For 19 crystals of space group R3m, the densities of states near the Fermi level were calculated with PBE in CP2K 2026.2 and are given below. Before these calculations, all structures were relaxed with PBEsol. Unlike the other columns, the mean atomic mass does not come from the calculations but from the formula.

| crystal | DOS within 0.2 eV of the Fermi level (states/eV per atom) | mean atomic mass (u) |
|---|---|---|
| In2Cd4AgIr | 0.352 | 122 |
| Ga2Cd4AgIr | 0.398 | 111 |
| Al2Cd4AgIr | 0.373 | 100 |
| Ge5Sn4C | 0.193 | 85 |
| HfMoSiC | 0.393 | 79 |
| ZrTiW3C5 | 0.427 | 75 |
| Zr2Hf2CN3 | 0.283 | 74 |
| CuGeTeS | 0.405 | 74 |
| ZrHf2TiN4 | 0.312 | 69 |
| HfTiCN | 0.296 | 63 |
| ZnInAuO4 | 0.236 | 63 |
| BaGeCO | 1.269 | 59 |
| AlIn2As2P5 | 0.136 | 56 |
| ScZnAuO4 | 0.257 | 53 |
| V2CoNiSi2 | 0.882 | 46 |
| ZrTi2NbN4 | 0.394 | 42 |
| TiAl2Cu | 0.570 | 41 |
| Ti2Cr2MoN5 | 0.963 | 37 |
| SiC | 0.159 | 20 |

- In the table, AlIn2As2P5 has the lowest density of states near the Fermi level, 0.136 states/eV per atom, and BaGeCO the highest, 1.269 states/eV per atom.
- No systematic dependence of the mean atomic mass on the density of states near the Fermi level is apparent.
- With almost equal densities of states near the Fermi level, 0.398 states/eV per atom and 0.394 states/eV per atom, Ga2Cd4AgIr and ZrTi2NbN4 still differ clearly in mean atomic mass: 111 u against 42 u.
- In the series Al2Cd4AgIr 0.373 states/eV per atom, Ga2Cd4AgIr 0.398 states/eV per atom, In2Cd4AgIr 0.352 states/eV per atom, one element moves down its group, but the density of states near the Fermi level does not change in one direction throughout.